Results for crystals of space group Cmmm that contain chromium: lattice parameter c and volume per atom

The following table gives the lattice parameter c and volume per atom of 7 crystals of space group Cmmm that contain chromium, as calculated in GPAW with PBE.

| crystal | c (Å) | volume per atom (Å³) |
|---|---|---|
| TaCrSe4 | 3.62 | 22.60 |
| CrCoCl2F2 | 3.53 | 15.69 |
| TaCr | 4.18 | 15.09 |
| CrCuF4 | 3.09 | 12.95 |
| TaCrO4 | 3.07 | 11.09 |
| TiCrO4 | 2.94 | 10.24 |
| Ti2TaCrC4 | 3.07 | 10.08 |

Of the crystals in the table, TaCr has the largest lattice parameter c, at 4.18 Å, and TiCrO4 has the smallest, at 2.94 Å. The lattice parameter c and the volume per atom mostly move in the same direction. A crystal with a larger lattice parameter c usually also has a larger volume per atom. Compare TaCr and TaCrSe4: the lattice parameter c is larger for TaCr (4.18 Å as opposed to 3.62 Å), yet the volume per atom of TaCr is smaller, at 15.09 Å³ against 22.60 Å³.